### The formation energy, density and band gap of crystals of space group R3 that contain oxygen from calculation

The table lists the formation energy, density and band gap of 15 crystals of space group R3 that contain oxygen, calculated with r2SCAN in the unnamed plane-wave code. The column for mean atomic mass followed from the composition alone and did not depend on the calculations.

<table>
<tr><th>crystal</th><th>formation energy (eV/atom)</th><th>density (g/cm³)</th><th>band gap (eV)</th><th>mean atomic mass (u)</th></tr>
<tr><td>Sc3AlO6</td><td>-3.66</td><td>3.97</td><td>4.92</td><td>26</td></tr>
<tr><td>Ti3Cu2P6TeO24</td><td>-2.32</td><td>3.51</td><td>0.68</td><td>27</td></tr>
<tr><td>Ti2AlCuO6</td><td>-2.82</td><td>4.79</td><td>1.12</td><td>28</td></tr>
<tr><td>Ti2MnFeO6</td><td>-2.66</td><td>4.80</td><td>0.30</td><td>30</td></tr>
<tr><td>YScGa2O6</td><td>-2.88</td><td>5.45</td><td>4.25</td><td>37</td></tr>
<tr><td>ZnCuGe2O6</td><td>-1.51</td><td>6.27</td><td>0.00</td><td>37</td></tr>
<tr><td>AlInO3</td><td>-2.43</td><td>5.83</td><td>3.09</td><td>38</td></tr>
<tr><td>YGa3O6</td><td>-2.46</td><td>6.16</td><td>3.68</td><td>39</td></tr>
<tr><td>Co3TeO6</td><td>-1.15</td><td>6.23</td><td>0.74</td><td>40</td></tr>
<tr><td>LiTi2BiO6</td><td>-2.64</td><td>5.91</td><td>3.06</td><td>41</td></tr>
<tr><td>HfTiAlCuO6</td><td>-2.88</td><td>6.68</td><td>1.19</td><td>41</td></tr>
<tr><td>ScAlGaBiO6</td><td>-2.54</td><td>6.83</td><td>3.48</td><td>45</td></tr>
<tr><td>MgZnW2O6</td><td>-2.00</td><td>8.69</td><td>0.00</td><td>55</td></tr>
<tr><td>LiAgBi2O6</td><td>-0.97</td><td>7.63</td><td>0.00</td><td>63</td></tr>
<tr><td>Pt3TeO6</td><td>-0.26</td><td>10.09</td><td>0.00</td><td>81</td></tr>
</table>

The band gap tended to fall as the formation energy rose. The tendency did not hold for AlInO3 compared with Ti2MnFeO6: with a higher formation energy (-2.43 eV/atom against -2.66 eV/atom), AlInO3 had a larger band gap, 3.09 eV against 0.30 eV. A second deviation was observed for YGa3O6, whose formation energy of -2.46 eV/atom exceeded the -2.82 eV/atom of Ti2AlCuO6, and whose band gap of 3.68 eV was nonetheless larger than that of Ti2AlCuO6 (1.12 eV). A close match in formation energy between Ti2MnFeO6 (-2.66 eV/atom) and LiTi2BiO6 (-2.64 eV/atom) was not reflected in the band gap, which was 0.30 eV and 3.06 eV, respectively.